Band gaps of selected crystals with the spinel structure

The table below lists band gaps for 7 crystals with the spinel structure, calculated with rVV10 in VASP. Before these calculations, all crystal structures were relaxed with PBEsol. Mean atomic mass is fixed by composition and is listed for reference, not as a result.

<table>
<tr><th>crystal</th><th>mean atomic mass (u)</th><th>band gap (eV)</th></tr>
<tr><td>MgSc2Se4</td><td>61</td><td>1.008</td></tr>
<tr><td>Cd2SnO4</td><td>58</td><td>0.163</td></tr>
<tr><td>Zn2SnO4</td><td>45</td><td>0.443</td></tr>
<tr><td>Cu2SnO4</td><td>44</td><td>0.000</td></tr>
<tr><td>MgSc2S4</td><td>35</td><td>1.517</td></tr>
<tr><td>Mg2SnO4</td><td>33</td><td>2.028</td></tr>
<tr><td>MgSc2O4</td><td>25</td><td>3.865</td></tr>
</table>

The band gap of MgSc2O4 is the largest in the set (3.865 eV), and that of Cu2SnO4 is the smallest (0.000 eV). Mean atomic mass and band gap run against each other here: a higher mean atomic mass mostly comes with a smaller band gap. MgSc2Se4 goes against this: its mean atomic mass is higher than that of Cu2SnO4 (61 u against 44 u), yet its band gap is larger (1.008 eV against 0.000 eV).